For 8 films that contain nitrogen, we calculated the ionisation energy and electron affinity with LDA as implemented in VASP 6.6.1. The calculations used structures that had previously been relaxed with r2SCAN.

\begin{tabular}{lrrrr}
\hline
crystal & crystal structure & film & ionisation energy (eV) & electron affinity (eV) \\
\hline
KCSN(010) & Pbcm & 16.4 Å & 6.161 & 2.172 \\
ScIn2N3(100) & Cmc2\_1 & 10.7 Å & 5.769 & 4.625 \\
Ga2PN(11-20) & R3m & 7.0 Å & 5.515 & 4.562 \\
Li2CN2(100) & I4/mmm & 5.5 Å & 5.096 & 1.748 \\
MgSiN2(11-20) & R-3m & 4.2 Å & 4.251 & 3.752 \\
SrZn2N2(11-20) & P-3m1 & 5.4 Å & 3.695 & 3.666 \\
Sc2AlN3(001) & I4/mmm & 6.5 Å & 3.294 & 2.677 \\
Ca2AuN(110) & Cmcm & 6.8 Å & 2.822 & 2.712 \\
\hline
\end{tabular}

The electron affinity does not follow the ionisation energy in any clear way here. Of all crystals listed, ScIn2N3(100) has the largest electron affinity (4.625 eV), while Li2CN2(100) has the smallest electron affinity (1.748 eV).